For 13 crystals that contain aluminium, the mean nearest-neighbour distance and density were calculated with PBEsol, using VASP. The results are given in the table below. Unlike the other columns, the mean atomic mass is not calculated but taken from the formula.

| crystal | mean nearest-neighbour distance (Å) | mean atomic mass (u) | density (g/cm³) |
|---|---|---|---|
| Al6Au5Pd (C2/m) | 2.6084 | 104.43 | 10.67 |
| AlGa3InSb5 (R3m) | 2.6666 | 95.98 | 5.33 |
| AlGa3In2As6 (P31m) | 2.4766 | 76.28 | 5.18 |
| Sc2AlGaAs4 (Amm2) | 2.5116 | 60.79 | 3.98 |
| Mn3Al (P6_3/mmc) | 2.4472 | 47.95 | 6.95 |
| AlGa2SbN4 (P-4m2) | 1.9760 | 43.03 | 5.68 |
| Al4Ga2AsP5 (Cm) | 2.3679 | 39.76 | 3.18 |
| BaZrAl2O6 (P2_1/c) | 1.8703 | 37.85 | 4.62 |
| Ti3AlN (Pm-3m) | 2.2128 | 36.92 | 4.49 |
| Al2InN3 (Cm) | 1.9266 | 35.13 | 4.85 |
| Ti4Al2CO (P-3m1) | 2.2620 | 34.18 | 4.31 |
| Al2S3 (R3) | 2.2153 | 30.03 | 2.38 |
| Al4AsN3 (Cm) | 1.9749 | 28.11 | 3.58 |

The mean atomic mass broadly follows the density: where the density is higher, the mean atomic mass is mostly higher too. One exception concerns Al2InN3 and Sc2AlGaAs4. The density is higher for Al2InN3 (4.85 g/cm³) than for Sc2AlGaAs4 (3.98 g/cm³), while the mean atomic mass of Al2InN3, at 35.13 u, is lower than that of Sc2AlGaAs4, at 60.79 u. The heavier atoms of Sc2AlGaAs4 would by themselves raise its density. Its volume per atom, however, is 25.343 Å³, against 12.036 Å³ for Al2InN3, and this is what makes Sc2AlGaAs4 the less dense of the two. The density ranges from 2.38 g/cm³ for Al2S3 to 10.67 g/cm³ for Al6Au5Pd.